## Crystals that contain titanium: net spin moment per atom, degree of spin polarisation near the Fermi level and density of states near the Fermi level

Calculated data: net spin moment per atom, degree of spin polarisation near the Fermi level and density of states near the Fermi level of 10 crystals that contain titanium. Method: optB88-vdW. Program: SIESTA. Relaxation of the structures was done earlier, with PBE. The mean atomic mass is given for reference. It follows directly from the formula.

| crystal | net moment per atom (μB) | degree of spin polarisation (%) | DOS within 0.2 eV of the Fermi level (states/eV per atom) | mean atomic mass (u) |
|---|---|---|---|---|
| Ti3FeSi4 (R3) | 0.07 | 4.5 | 0.663 | 38.97 |
| TiVO4 (I-4m2) | 0.16 | 95.4 | 0.542 | 27.13 |
| TiCo2Ag (P-6m2) | 0.22 | 5.8 | 0.859 | 68.40 |
| KTi2FeO6 (P4/mmm) | 0.50 | 93.3 | 0.184 | 28.67 |
| TiVO4 (Cmmm) | 0.17 | 99.7 | 0.489 | 27.13 |
| La2TiFeO6 (P4/mmm) | 0.30 | 41.9 | 0.324 | 47.75 |
| Ti4Cr2CN (P-3m1) | 0.52 | 2.2 | 0.631 | 40.18 |
| Sr2TiRuO6 (I4/m) | 0.18 | 44.2 | 0.331 | 42.02 |
| HfTiVN3 (Imm2) | 0.18 | 16.0 | 0.516 | 53.22 |
| LaTiAl2O6 (P4/mmm) | 0.10 | 100.0 | 0.194 | 33.67 |

The degree of spin polarisation near the Fermi level of LaTiAl2O6 is 100.0 %, the highest here. The degree of spin polarisation near the Fermi level of Ti4Cr2CN is 2.2 %, the lowest here. The density of states near the Fermi level mostly runs against the degree of spin polarisation near the Fermi level. A higher degree of spin polarisation near the Fermi level tends to mean a lower density of states near the Fermi level. Compare TiVO4 (I-4m2) with La2TiFeO6. TiVO4 (I-4m2) has the higher degree of spin polarisation near the Fermi level (95.4 % against 41.9 %), but its density of states near the Fermi level is higher (0.542 states/eV per atom against 0.324 states/eV per atom). A further case runs against the trend. TiCo2Ag has a higher degree of spin polarisation near the Fermi level than Ti4Cr2CN (5.8 % and 2.2 %). Even so, the density of states near the Fermi level of TiCo2Ag is higher than that of Ti4Cr2CN (0.859 states/eV per atom and 0.631 states/eV per atom). TiVO4 (Cmmm) and LaTiAl2O6 have nearly the same degree of spin polarisation near the Fermi level, 99.7 % and 100.0 %. Their density of states near the Fermi level differs clearly: 0.489 states/eV per atom for TiVO4 (Cmmm), 0.194 states/eV per atom for LaTiAl2O6. Crystals that contain oxygen number 6. On average their degree of spin polarisation near the Fermi level is 79.1 %. For the remaining crystals it is 7.1 %.